**Crystals that contain iron: maximum atomic spin moments**

We compute the maximum atomic spin moments of 10 crystals that contain iron with LDA, using Quantum ESPRESSO 7.5, and collect the results in the table. The crystal structures stem from an earlier PBE relaxation. The formula alone fixes the mean atomic mass, so the calculations do not affect it.

```
crystal     structure  max. spin moment of an atom (μB)  mean atomic mass (u)
MnFeCoPt         P4mm                               3.3                  91.2
FePd3            Pmmm                               3.2                  93.8
FeMo4Se8        F-43m                               3.1                  82.4
Fe3Co2Rh         Pmma                               2.9                  64.7
FeCo2Ge       Heusler                               2.8                  61.6
Fe3Ir3AsP2         Pm                               2.3                  97.9
ScFeRh           Imma                               2.1                  67.9
Cr3Fe3Ge2       P-6m2                               1.8                  58.6
CrFeCN           P3m1                               1.2                  33.5
CrFeN2           P3m1                               1.2                  34.0
```

- Where the mean atomic mass is higher, the maximum atomic spin moment is usually larger too.
- One exception involves Fe3Ir3AsP2 and FeMo4Se8. The mean atomic mass of Fe3Ir3AsP2 is higher (97.9 u against 82.4 u), but its maximum atomic spin moment is smaller (2.3 μB against 3.1 μB).
- The tendency also fails for ScFeRh and FeCo2Ge. Here ScFeRh reaches 67.9 u in mean atomic mass against 61.6 u for FeCo2Ge, so its mean atomic mass is higher, yet its maximum atomic spin moment is smaller, with 2.1 μB against 2.8 μB.
- For the 3 crystals that contain chromium, the mean maximum atomic spin moment is 1.4 μB, while the remaining crystals average 2.8 μB.